**Calculated lattice parameter a and band gap of crystals of space group R-3m that contain carbon**

We calculated the lattice parameter a and band gap of 6 crystals of space group R-3m that contain carbon with LDA, using Quantum ESPRESSO, and collect the results in the table below. Unlike the other columns, the mean atomic mass does not result from the calculations and is obtained from the formula alone.

```
crystal  a (Å)  band gap (eV)  mean atomic mass (u)
CaCN2    3.592          3.437                 20.03
Ta4NbC5  3.123          0.000                 87.68
MgCN2    3.207          3.545                 16.08
GeC      3.195          0.440                 42.32
C        2.443          0.000                 12.01
SrCN2    3.876          3.034                 31.91
```

A larger band gap is, for most of the crystals, accompanied by a larger lattice parameter a. This trend is not without exceptions. MgCN2 has a larger band gap than SrCN2 (3.545 eV against 3.034 eV), yet its lattice parameter a is smaller (3.207 Å against 3.876 Å). The 3 crystals that contain nitrogen have a mean band gap of 3.339 eV, compared with 0.147 eV for the remaining crystals.

The band gaps reported here were obtained with LDA, which usually underestimates measured values.